# Calculated mean nearest-neighbour distance and bulk modulus for crystals that contain chlorine

This table contains 12 crystals that contain chlorine with their mean nearest-neighbour distance and bulk modulus, calculated with MACE-MPA-0 in MACE. The column for mean atomic mass is computed from the formula alone.

| crystal | structure | mean atomic mass (u) | mean nearest-neighbour distance (Å) | bulk modulus (GPa) |
|---|---|---|---|---|
| MgZr2P3Cl | P4/mmm | 47.9 | 2.5888 | 91.5 |
| Y4SbClO4 | P2/m | 57.7 | 2.4175 | 72.7 |
| Ca2ZnCl2O2 | I4/mmm | 35.5 | 2.3495 | 64.0 |
| La2B4BrClO8 | P1 | 35.3 | 1.6805 | 61.9 |
| Ta2Ag2P3Cl3 | Amm2 | 77.7 | 2.5018 | 59.0 |
| LaCeCl6 | P-6 | 61.5 | 2.9331 | 35.7 |
| CsCdCl3 | cubic perovskite | 70.3 | 2.8935 | 26.2 |
| CsBa2AsCl2 | P-6m2 | 92.2 | 3.3756 | 19.4 |
| K2Na2HCl3 | I4/mmm | 28.9 | 2.7986 | 17.4 |
| CsCaI2Cl | P4/mmm | 92.4 | 3.1730 | 17.4 |
| Cs2NaLaCl6 | P4/mmm | 64.0 | 3.0058 | 16.3 |
| Cs2PbCl6 | Fm-3m | 76.2 | 2.8627 | 8.7 |

The data show a general tendency for bulk modulus to fall as mean nearest-neighbour distance rises. The tendency does not hold for CsBa2AsCl2 compared with Cs2PbCl6. Although CsBa2AsCl2 has the larger mean nearest-neighbour distance (3.3756 Å, against 2.8627 Å for Cs2PbCl6), its bulk modulus of 19.4 GPa is higher than the 8.7 GPa of Cs2PbCl6.